Calculated values of band gap and mean nearest-neighbour distance for 9 crystals that contain sodium follow. All runs used PBE in CP2K.

| crystal | structure | band gap (eV) | mean nearest-neighbour distance (Å) |
|---|---|---|---|
| Na3SeS2 | P4/mmm | 0.00 | 2.9508 |
| NaSn2As2 | R-3m | 0.00 | 2.8096 |
| Na2InAuP2 | P-4m2 | 0.00 | 2.7873 |
| Na3ClO | Pm-3m | 2.03 | 2.4663 |
| NaScPd6O8 | Pm-3 | 0.00 | 2.1092 |
| NaCo2AgO4 | C2/m | 0.47 | 2.0713 |
| NaLiPdH4 | I-4m2 | 1.81 | 1.8696 |
| NaLiV2O6 | C2/c | 3.03 | 1.8002 |
| Na3NbO8 | I-42m | 2.74 | 1.7817 |

Na3SeS2 has the largest mean nearest-neighbour distance in the table (2.9508 Å), and Na3NbO8 has the smallest (1.7817 Å). Band gap and mean nearest-neighbour distance mostly move in opposite directions here. Na3ClO runs against this: its band gap is larger than that of NaCo2AgO4 (2.03 eV against 0.47 eV), but its mean nearest-neighbour distance is larger (2.4663 Å against 2.0713 Å).

The band gaps here come from PBE, which usually underestimates them relative to measurement.